## Computed lattice parameter a and formation energy of crystals with the rock-salt structure that contain chlorine

In the following table you will find 6 crystals with the rock-salt structure that contain chlorine together with their lattice parameter a and formation energy. All of these numbers were calculated with PET-MAD-S 1.6 in UPET 0.3.1.

```
crystal   a (Å)  formation energy (eV/atom)
NaCl     5.6026                      -2.108
CsCl     6.9878                      -2.258
CuCl     5.0697                      -0.413
LiCl     5.1201                      -2.083
TlCl     6.4378                      -1.193
AgCl     5.5569                      -0.641
```

- The largest lattice parameter a in the table belongs to CsCl, at 6.9878 Å, and the smallest to CuCl, at 5.0697 Å.
- On the whole, the formation energy is lower where the lattice parameter a is larger, though not in every case.
- TlCl and NaCl go against this: with 6.4378 Å against 5.6026 Å, TlCl has the larger lattice parameter a, while its formation energy (-1.193 eV/atom) is higher than that of NaCl (-2.108 eV/atom).
- The lattice parameter a of CuCl (5.0697 Å) is close to that of LiCl (5.1201 Å). Their formation energies, however, differ clearly, at -0.413 eV/atom and -2.083 eV/atom.